The volume per atom, band gap and density shown for the following 16 crystals that contain magnesium were obtained by calculation, with r2SCAN as the method and the unnamed code as the code. The mean atomic mass is not a result of the calculations. It follows directly from the formula.

```
crystal             mean atomic mass (u)  volume per atom (Å³)  band gap (eV)  density (g/cm³)
MgTe (zinc blende)                 75.95                  33.8           3.11             3.74
MgZnTe2 (P-4m2)                    86.22                  31.2           2.10             4.60
MgTe (NiAs type)                   75.95                  26.4           1.61             4.78
MgSe (zinc blende)                 51.64                  26.3           3.33             3.26
BaMg3S4 (Pm-3m)                    42.31                  22.8           1.84             3.08
RbMgSbO3 (Cm)                      46.59                  22.2           3.59             3.49
RbMgSbO3 (R3m)                     46.59                  22.2           3.59             3.49
Mg3ZnS4 (I-42m)                    33.32                  21.9           3.72             2.53
Mg3CdSe4 (I4/mmm)                  62.65                  21.2           0.80             4.90
MgSi (P4/mmm)                      26.20                  17.4           0.00             2.51
KLaMgWO6 (F-43m)                   48.21                  12.3           3.08             6.51
MgO (Ibam)                         20.15                  11.5           3.75             2.92
MgH2 (I4_1/amd)                     8.77                  11.2           4.11             1.30
MgF2 (rutile)                      20.77                  10.9           8.06             3.17
MgO (C2/m)                         20.15                   9.3           5.41             3.60
MgH2 (fluorite)                     8.77                   8.8           0.00             1.66
```

The volume per atom ranges from 8.8 Å³ for MgH2 (fluorite) to 33.8 Å³ for MgTe (zinc blende). In most cases, a crystal whose mean atomic mass is higher also has a larger volume per atom. For Mg3CdSe4 and BaMg3S4, the relation is reversed. The mean atomic mass of Mg3CdSe4 is higher (62.65 u against 42.31 u), but its volume per atom is smaller (21.2 Å³ against 22.8 Å³). Taking only the 3 crystals that contain tellurium, the volume per atom averages 30.5 Å³. The remaining crystals average 16.8 Å³.